## On the band gap, ionisation energy and electron affinity of films with (001) faces

We calculated the band gap, ionisation energy and electron affinity of 13 films with (001) faces with HSE06@PBE, running GPAW 26.7.0, and the values are set out in the table below. The crystal structures had been relaxed beforehand with r2SCAN.

| crystal | crystal structure | film | band gap (eV) | ionisation energy (eV) | electron affinity (eV) |
|---|---|---|---|---|---|
| BaTeO3(001) | P2_1/m | 6.8 Å | 5.0 | 6.19 | 1.195 |
| NaMgF3(001) | Pnma | 8.0 Å | 8.0 | 9.82 | 1.780 |
| MgF2(001) | Pa-3 | 7.4 Å | 7.8 | 9.97 | 2.132 |
| YNbO4(001) | P2/c | 10.5 Å | 5.6 | 8.38 | 2.826 |
| SiGe2(001) | C2/c | 12.9 Å, H-capped | 1.5 | 4.80 | 3.332 |
| Na3SbS4(001) | I-43m | 14.2 Å | 3.1 | 6.93 | 3.786 |
| NaH(001) | rock salt | 14.3 Å | 4.1 | 4.92 | 0.828 |
| SnS2(001) | Fd-3m | 7.9 Å | 1.9 | 6.61 | 4.679 |
| NaBiF6(001) | Fm-3m | 8.6 Å | 5.4 | 11.92 | 6.504 |
| SiGeO4(001) | P-42_1m | 16.7 Å | 2.9 | 7.69 | 4.770 |
| ZnS(001) | P4_2/mnm | 11.4 Å | 3.6 | 6.87 | 3.290 |
| HfO2(001) | P4_2/mnm | 4.8 Å | 4.1 | 5.97 | 1.858 |
| PbTe(001) | rock salt | 19.3 Å | 1.3 | 4.83 | 3.490 |

Of all the crystals listed, NaMgF3(001) had the largest band gap and PbTe(001) the smallest. The ionisation energy and the band gap went largely together: a higher ionisation energy usually came with a larger band gap. An exception was found in SiGeO4(001) and BaTeO3(001). Although the ionisation energy was higher for SiGeO4(001) (7.69 eV) than for BaTeO3(001) (6.19 eV), the band gap of SiGeO4(001) was smaller: 2.9 eV against 5.0 eV. The crystals NaH(001) and PbTe(001) had nearly the same ionisation energy, 4.92 eV and 4.83 eV, but clearly different values of the band gap: 4.1 eV and 1.3 eV.